**Crystals of three elements: minimum optical phonon frequency, shear modulus and longitudinal speed of sound**

Listed below are the minimum optical phonon frequency, shear modulus and longitudinal speed of sound of 10 crystals of three elements, as calculated with PET-MAD-S 1.6 in UPET.

```
crystal         structure  min. optical phonon at Γ (cm⁻¹)  shear modulus (GPa)  longitudinal speed of sound (km/s)
BaMoO3   cubic perovskite                              145                89.77                                 6.4
PdPtGe               Amm2                               40                29.08                                 3.9
Zn4TeS3              P3m1                               44                30.87                                 4.8
HfTiSe4                Pc                               64                36.24                                 4.4
GeSn6C5                R3                               82                65.29                                 5.5
TaNbSe8              P422                               75                35.82                                 3.7
CuAu2Sn              P4mm                               41                15.55                                 3.0
Ba2HF3                R3m                               68                27.19                                 4.4
Ca4InBi              P4mm                               60                16.77                                 3.6
BaW2O6               C2/m                               84                41.87                                 4.7
```

Crystals with a higher shear modulus mostly have a higher longitudinal speed of sound as well, though the rule does not hold for every pair. One exception is TaNbSe8: its shear modulus is higher than that of Ba2HF3 (35.82 GPa against 27.19 GPa), yet its longitudinal speed of sound is lower, at 3.7 km/s against 4.4 km/s. In the comparison of HfTiSe4 with Zn4TeS3, the tendency breaks down as well. The shear modulus is higher for HfTiSe4 (36.24 GPa) than for Zn4TeS3 (30.87 GPa), but the longitudinal speed of sound of HfTiSe4, 4.4 km/s, is lower than the 4.8 km/s found for Zn4TeS3. At the top end of the longitudinal speed of sound range stands BaMoO3 with 6.4 km/s. The bottom end is CuAu2Sn with 3.0 km/s.